## Maximum atomic spin moments, computed for crystals of the Cu3Au type

Listed here are 10 crystals of the Cu3Au type with their maximum atomic spin moments. The values come from calculations with LDA, run in FLEUR MaX-R8.1. All structures were first relaxed with PBE. The column of mean atomic masses is taken from the formulas and not from the calculations.

| crystal | max. spin moment of an atom (μB) | mean atomic mass (u) |
|---|---|---|
| MnPt3 | 3.7 | 160.04 |
| FePd3 | 3.2 | 93.78 |
| FePt3 | 3.1 | 160.27 |
| FeAg3 | 3.0 | 94.86 |
| FeNi3 | 2.8 | 57.98 |
| Fe3Pt | 2.6 | 90.65 |
| NiPd3 | 0.8 | 94.49 |
| Ni3Pt | 0.7 | 92.79 |
| Mn3Pt | 0.5 | 89.97 |
| GaNi3 | 0.2 | 61.45 |

In most cases, a crystal whose mean atomic mass is higher also has a larger maximum atomic spin moment. Against the trend, Ni3Pt combines a higher mean atomic mass than FeNi3 (92.79 u versus 57.98 u) with a smaller maximum atomic spin moment (0.7 μB versus 2.8 μB). The 5 crystals that contain iron have a mean maximum atomic spin moment of 2.9 μB. The others average 1.2 μB.